**Table of Young's modulus, bulk modulus and longitudinal speed of sound for crystals of two elements**

For 14 crystals of two elements, the Young's modulus, bulk modulus and longitudinal speed of sound were calculated with PET-OMAD-S, using UPET 0.3.1, and the results are collected in the following table. The column with the mean atomic mass requires no calculation, since it is determined by the formula alone.

| crystal | Young's modulus (GPa) | bulk modulus (GPa) | mean atomic mass (u) | longitudinal speed of sound (km/s) |
|---|---|---|---|---|
| BaLi (CsCl type) | 16 | 9.65 | 72.14 | 2.47 |
| Li3Cu (Cu3Au type) | 31 | 26.94 | 21.09 | 4.26 |
| CaH2 (Pnma) | 78 | 47.92 | 14.03 | 6.65 |
| LiGa3 (Cu3Au type) | 46 | 65.06 | 54.03 | 3.92 |
| SiSn (rock salt) | 76 | 72.99 | 73.40 | 4.44 |
| LuZn (CsCl type) | 95 | 73.64 | 120.17 | 3.52 |
| CaPd2 (cubic Laves) | 107 | 104.42 | 84.31 | 4.55 |
| Ni3O2 (R-3m) | 57 | 112.03 | 41.62 | 4.67 |
| Pd3Pb (Cu3Au type) | 136 | 142.58 | 131.62 | 3.98 |
| Pd3Sn (Cu3Au type) | 169 | 169.18 | 109.49 | 4.68 |
| AlB2 (P6/mmm) | 265 | 185.12 | 16.20 | 10.11 |
| ScN (NiAs type) | 321 | 191.70 | 29.48 | 9.29 |
| TiMo4 (Fmmm) | 196 | 218.35 | 86.33 | 5.81 |
| NbMo3 (R-3m) | 218 | 233.92 | 95.19 | 5.85 |

The Young's modulus is highest for ScN, at 321 GPa, and lowest for BaLi, at 16 GPa. As the Young's modulus increases, the bulk modulus mostly increases too. Compare CaH2 with Ni3O2. The Young's modulus is higher for CaH2 (78 GPa, against 57 GPa), while the bulk modulus of CaH2 is lower (47.92 GPa, against 112.03 GPa). Comparing AlB2 with TiMo4 yields one more exception: the Young's modulus is higher for AlB2 (265 GPa) than for TiMo4 (196 GPa), but the bulk modulus of AlB2 (185.12 GPa) is lower than that of TiMo4 (218.35 GPa). For the 3 crystals that contain lithium, the Young's modulus averages 31 GPa, against 156 GPa for the other crystals.